Calculations with LDA in VASP provide the density, minimum direct gap and volume per atom of the 10 crystals of three elements compiled below.

```
crystal   structure  density (g/cm³)  minimum direct gap (eV)  volume per atom (Å³)
AgAuS          Cmcm            9.874                     0.24                  18.9
WMoSe4        P-6m2            8.432                     1.39                  19.6
Ge3Te2Se      P-3m1            6.417                     0.16                  23.8
CaSn2O5        Cmcm            5.311                     1.83                  14.0
KCuTe        P4/nmm            5.098                     0.63                  25.0
Ga4AsP3         R3m            4.586                     1.24                  20.2
CaMoO4       I4_1/a            4.537                     3.34                  12.2
Ga4InP5         R3m            4.413                     1.10                  20.6
CaTiO3         P4mm            4.009                     2.71                  11.3
MgZn5S6        P3m1            3.918                     2.24                  19.2
```

KCuTe has the largest volume per atom in the table (25.0 Å³), and CaTiO3 the smallest volume per atom (11.3 Å³). In most cases, the volume per atom is smaller where the minimum direct gap is larger. Ga4AsP3 and AgAuS run counter to this trend. The minimum direct gap is 1.24 eV for Ga4AsP3 and 0.24 eV for AgAuS, whereas the volume per atom is 20.2 Å³ and 18.9 Å³, so that the volume per atom of Ga4AsP3 is larger despite its larger minimum direct gap. A mean volume per atom of 12.5 Å³ is found for the 3 crystals that contain calcium, against 21.0 Å³ for the rest.